## Calculated values of band gaps for crystals of space group P6_3/mmc that contain oxygen

For 12 crystals of space group P6_3/mmc that contain oxygen, the band gaps were calculated with HSE06 using the unnamed plane-wave code. The results are tabulated below. Structure relaxation had been done earlier with PBE. No calculation was needed for the mean atomic mass, which followed from the formula.

```
crystal     band gap (eV)  mean atomic mass (u)
KBa3Ru2O9            0.00                    53
Ba3LiRu2O9           0.00                    51
Ba3NaRu2O9           0.00                    52
InCuO2               1.50                    53
Zn4GaInO7            2.63                    43
ScZn4InO7            2.85                    41
Zn4AlInO7            2.88                    40
GaInO3               2.94                    47
BaTiO3               3.26                    47
ScInO3               3.73                    42
AlInO3               3.77                    38
CuScO2               3.77                    35
```

For the 3 entries that contain ruthenium, the mean band gap came to 0.00 eV. For the others it came to 3.04 eV. Where the mean atomic mass was higher, the band gap was usually smaller. Against this, BaTiO3 had a higher mean atomic mass than ScZn4InO7 (47 u and 41 u), while its band gap was larger (3.26 eV and 2.85 eV).